Here are 10 crystals that contain gallium, and for each one we've got the bulk modulus, Poisson's ratio, Young's modulus and formation energy, computed with PET-OMat-S using UPET.

| crystal | bulk modulus (GPa) | Poisson's ratio | Young's modulus (GPa) | formation energy (eV/atom) |
|---|---|---|---|---|
| Al2GaIn3As6 (Pm) | 55 | 0.268 | 76.8 | -0.3094 |
| Ga4B3Sb7 (R3m) | 58 | 0.257 | 84.7 | 0.2417 |
| Sc2GaN3 (Immm) | 194 | 0.256 | 283.8 | -1.2838 |
| AlGa2In3Sb6 (P31m) | 40 | 0.273 | 54.2 | -0.1051 |
| TiGaNiRu (P4mm) | 176 | 0.308 | 202.9 | -0.5283 |
| MgCr4Ga (P4/nmm) | 90 | 0.209 | 157.9 | 0.1578 |
| NbV2Ga (Ama2) | 152 | 0.400 | 91.5 | -0.1412 |
| AlGaS3 (Cc) | 28 | 0.185 | 53.0 | -0.8640 |
| LaGa3Rh (I4mm) | 78 | 0.364 | 63.5 | -0.7005 |
| Hf3Ga2 (P4/mbm) | 122 | 0.271 | 168.0 | -0.4423 |

There's no obvious trend connecting formation energy with bulk modulus in these data. Ga4B3Sb7 has the highest formation energy here, 0.2417 eV/atom. At the other end is Sc2GaN3, with -1.2838 eV/atom.